Substitution energy and gap between filled and empty levels in a set of titanium-doped crystals that contain phosphorus

The table below lists the substitution energy and gap between filled and empty levels of 6 titanium-doped crystals that contain phosphorus, and every value in it was calculated with r2SCAN in the unnamed plane-wave code.

\begin{tabular}{lrrrr}
\hline
crystal & crystal structure & defect & substitution energy (eV) & gap between filled and empty levels (eV) \\
\hline
CdGeP2 & I-42d & Ti-doped, cell of 32 atoms & -0.309 & 0.663 \\
Nb6AsP5 & C2 & Ti-doped, cell of 60 atoms & -0.192 & 0.000 \\
CdSiP2 & I-42d & Ti-doped, cell of 40 atoms & -0.183 & 0.649 \\
GaIn3P4 & Cm & Ti-doped, cell of 32 atoms & -0.179 & 0.341 \\
Al2AsP & P-4m2 & Ti-doped, cell of 32 atoms & 0.787 & 0.448 \\
Al6GaP7 & Cm & Ti-doped, cell of 42 atoms & 0.855 & 0.463 \\
\hline
\end{tabular}

For these crystals, the gap between filled and empty levels varies without any clear link to the substitution energy. Reading down the column, we find that the gap between filled and empty levels is largest for Ti-doped CdGeP2, at 0.663 eV, and smallest for Ti-doped Nb6AsP5, at 0.000 eV. In this example the defects carry no charge, and their energies are for atoms exchanged with the pure elements.